Computed change in volume per atom, gap between filled and empty levels, maximum atomic spin moment and substitution energy across point defects in crystals that contain vanadium

The table below lists the calculated change in volume per atom, gap between filled and empty levels, maximum atomic spin moment and substitution energy of 6 point defects in crystals that contain vanadium. All values were obtained with r2SCAN+D3(BJ)-ATM in the unnamed code.

| crystal | crystal structure | defect | change in volume (%) | gap between filled and empty levels (eV) | max. spin moment of an atom (μB) | substitution energy (eV) |
|---|---|---|---|---|---|---|
| BiVO4 | I4_1/amd | P-doped, cell of 36 atoms | 5.2 | 1.002 | 0.43 | 5.927 |
| VCu3S4 | P-43m | Mo-doped, cell of 32 atoms | 0.9 | 0.000 | 0.44 | 2.227 |
| Sr3V2O8 | R-3m | Lu-doped, cell of 26 atoms | -2.4 | 0.000 | 0.72 | 1.038 |
| LaVO4 | P2_1/c | Sn-doped, cell of 24 atoms | 3.0 | 1.121 | 0.71 | 6.735 |
| ScVO4 | I4_1/a | In-doped, cell of 24 atoms | 5.5 | 0.805 | 0.64 | 7.243 |
| Na3VO4 | I-42m | Ti-doped, cell of 32 atoms | 1.3 | 0.189 | 0.22 | 1.715 |

The gap between filled and empty levels and the change in volume per atom tend to rise together: a larger gap between filled and empty levels usually comes with a larger change in volume per atom. Not every pair follows the rule. For Sn-doped LaVO4 the gap between filled and empty levels is 1.121 eV and for In-doped ScVO4 it is 0.805 eV, yet the change in volume per atom of Sn-doped LaVO4 (3.0 %) is smaller than that of In-doped ScVO4 (5.5 %). All defects considered are neutral. Their energies are given for atoms exchanged with the pure elements.